For 7 crystals of three elements we calculated the minimum direct gap, volume per atom and density with PBEsol+D3(BJ)-ATM in the unnamed plane-wave code. The values are set out in the following table. Mean atomic mass is included for reference. It is set by the formula and is not a calculated quantity.

```
crystal,structure,minimum direct gap (eV),mean atomic mass (u),volume per atom (Å³),density (g/cm³)
Hf3SnO8,P2,3.965,65.18,11.9,9.082
LiHO,P4/nmm,4.275,7.98,8.2,1.620
Hf4Se3S5,Cm,0.452,92.60,21.4,7.173
LaCuO2,R-3m,2.374,58.61,17.4,5.599
WSeS,R3m,1.927,98.29,17.6,9.259
CuScO2,R-3m,2.176,35.12,12.3,4.740
MgSiAs2,I-42d,0.965,50.56,22.7,3.706
```

The volume per atom ranges from 8.2 Å³ for LiHO to 22.7 Å³ for MgSiAs2. There is a general tendency for the volume per atom to be smaller where the minimum direct gap is larger. Compare LaCuO2 with CuScO2: minimum direct gap 2.374 eV against 2.176 eV, volume per atom 17.4 Å³ against 12.3 Å³. Here the larger minimum direct gap comes with a larger volume per atom, contrary to the tendency. Averaged over the 4 crystals that contain oxygen, the volume per atom is 12.4 Å³. For the others the mean is 20.6 Å³.